For 13 crystals of three elements, the band gaps below were calculated with PBEsol+D3(BJ) in GPAW. The structures were relaxed beforehand with PBE+D3(BJ). The mean atomic mass is not a calculated result but follows from the formula.

| crystal | structure | band gap (eV) | mean atomic mass (u) |
|---|---|---|---|
| CuB2I8 | P-3m1 | 0.000 | 100.03 |
| In2SbBr | P-6m2 | 0.000 | 107.83 |
| InSbTe3 | P-1 | 0.000 | 123.88 |
| GaIn3Se4 | Cm | 0.236 | 91.26 |
| As2Te2S | R3m | 0.271 | 87.42 |
| Ag4I3Cl | P3m1 | 0.969 | 105.95 |
| Au2BrCl | I4_1md | 1.726 | 127.32 |
| Au2IBr | I4_1md | 1.909 | 150.19 |
| Cd3Br5Cl | Cm | 2.622 | 85.80 |
| BaSnF4 | P4/nmm | 3.432 | 55.34 |
| CaCdCl4 | C2/m | 3.632 | 49.05 |
| NaBBr4 | Cmcm | 4.080 | 58.90 |
| Mg2BrCl3 | Cm | 4.771 | 39.14 |

The band gap of As2Te2S is 0.271 eV, that of Cd3Br5Cl 2.622 eV, although their mean atomic mass is nearly the same (87.42 u against 85.80 u). Crystals with a higher mean atomic mass mostly have a smaller band gap. One exception: Au2IBr has a higher mean atomic mass than CuB2I8 (150.19 u against 100.03 u), while its band gap is larger (1.909 eV against 0.000 eV). As is usual for PBEsol+D3(BJ), the calculated band gaps are expected to be smaller than measured ones.